# Calculated lattice parameter a and Fermi velocity for crystals of the CdI2 type

For 12 crystals of the CdI2 type, the lattice parameter a and Fermi velocity given below were calculated with PBEsol using Quantum ESPRESSO.

| crystal | a (Å) | mean Fermi velocity (×10⁵ m/s) |
|---|---|---|
| Al2Ga | 2.8481 | 13.7 |
| Al2In | 3.0131 | 13.0 |
| ZnAl2 | 2.7958 | 12.8 |
| Al2Cd | 2.9153 | 12.2 |
| Al2Tl | 3.0968 | 12.1 |
| MgAl2 | 2.9607 | 11.6 |
| Hg2F | 2.9727 | 10.3 |
| TaW2 | 4.5035 | 7.7 |
| Nb2N | 3.1149 | 6.3 |
| NiIr2 | 2.6691 | 3.9 |
| Ag2O | 3.0912 | 3.8 |
| Ti2O | 2.9533 | 3.7 |

The largest lattice parameter a belongs to TaW2, at 4.5035 Å. The smallest belongs to NiIr2, at 2.6691 Å. The Fermi velocity does not follow the lattice parameter a in any clear way here.

Replacing one element by the next one down its group raises the lattice parameter a each time: Al2Ga 2.8481 Å, Al2In 3.0131 Å, Al2Tl 3.0968 Å. MgAl2 and Ti2O have nearly the same lattice parameter a, 2.9607 Å and 2.9533 Å, but clearly different Fermi velocities, 11.6 ×10⁵ m/s and 3.7 ×10⁵ m/s.